### Calculated values of Fermi velocities for crystals of the Cu3Au type

We calculated the Fermi velocities of 7 crystals of the Cu3Au type with r2SCAN in VASP. The table reports the results. A separate relaxation with LDA supplied the crystal structures. No calculation enters the mean atomic mass. It is derived from the formula of each crystal.

| crystal | mean Fermi velocity (×10⁵ m/s) | mean atomic mass (u) |
|---|---|---|
| Mg3Cd | 10.955 | 46 |
| Ce3Sn | 2.152 | 135 |
| Ce3Al | 1.449 | 112 |
| InPd3 | 3.944 | 109 |
| Ag3Bi | 11.401 | 133 |
| ZnPt3 | 4.846 | 163 |
| YSn3 | 7.944 | 111 |

- Among these crystals, Ag3Bi reaches the highest Fermi velocity. The crystal with the lowest Fermi velocity is Ce3Al.
- Within this set, knowing the mean atomic mass of a crystal says little about its Fermi velocity.
- Ce3Sn and Ag3Bi have nearly the same mean atomic mass, 135 u and 133 u. Their Fermi velocities differ clearly, at 2.152 ×10⁵ m/s and 11.401 ×10⁵ m/s.